### Crystals that contain sulfur: effective hole mass and band gap

The table lists 13 crystals that contain sulfur. For each, it gives the effective hole mass and band gap. All values were calculated with PBE in CP2K. The structures came from an earlier relaxation. That relaxation used r2SCAN.

```
crystal            hole mass (mₑ)  band gap (eV)
TaNbS5 (P1)                   1.8            0.4
CdPbSeS (P3m1)                0.5            0.5
Cd4Te2SeS (Pm)                0.2            0.6
TaAu3Te2S2 (Cmm2)             0.4            0.7
AlGaIn6S8 (Amm2)              0.6            0.7
Zr3HfS8 (P1)                  0.5            0.8
AgSbSeS (R3m)                 0.2            0.8
ZnCd5Se4S2 (R3)               0.2            0.8
Si2GeSnS8 (P3)                1.1            0.8
Zn2CdSe2S (P1)                0.3            1.1
Zn5CdSe4S2 (R3)               0.3            1.2
KSbS2 (C2/c)                  1.0            1.6
Zn3Se2S (Cmc2_1)              0.3            1.6
```

Averages help here. The 7 crystals that contain selenium reach a mean effective hole mass of 0.3 mₑ. The rest give a mean of 0.9 mₑ. There is no clear trend between the effective hole mass and the band gap. High and low values are mixed.

Band gaps from PBE are usually smaller than measured ones.